Debye temperature and maximum zone-centre phonon frequency without LO shift of crystals that contain phosphorus

We calculated the Debye temperature and maximum zone-centre phonon frequency without LO shift of 11 crystals that contain phosphorus with PBEsol, using VASP 6.6.1. The results are given in the table. The mean atomic mass follows directly from the formula and was not calculated.

| crystal | structure | mean atomic mass (u) | elastic Debye temperature (K) | max. phonon at Γ, no LO shift (cm⁻¹) |
|---|---|---|---|---|
| Ga2BP3 | P3m1 | 40.53 | 521.7 | 718.22 |
| Al2PN | P3m1 | 24.74 | 606.4 | 641.89 |
| TaNbP2 | Cm | 83.95 | 481.0 | 430.68 |
| Al4AsP3 | I-42m | 34.47 | 483.6 | 428.37 |
| Ta4NbP5 | P-6m2 | 97.16 | 467.6 | 409.22 |
| Ga2AsP | Pmn2_1 | 61.34 | 377.9 | 364.14 |
| Ga5As3P2 | Imm2 | 63.53 | 368.2 | 362.20 |
| In4AsP3 | I-42m | 78.39 | 278.3 | 325.04 |
| In3SbAsP | Pm | 95.35 | 232.7 | 303.77 |
| LiHgP | half-Heusler | 79.50 | 278.4 | 267.43 |
| Ba2PI | R-3m | 108.13 | 177.9 | 205.96 |

The Debye temperature ranges from 177.9 K for Ba2PI to 606.4 K for Al2PN. The maximum zone-centre phonon frequency without LO shift and the Debye temperature tend to rise together. Ga2BP3 and Al2PN go against this tendency. The maximum zone-centre phonon frequency without LO shift of Ga2BP3 is higher (718.22 cm⁻¹ against 641.89 cm⁻¹), yet its Debye temperature is lower (521.7 K against 606.4 K).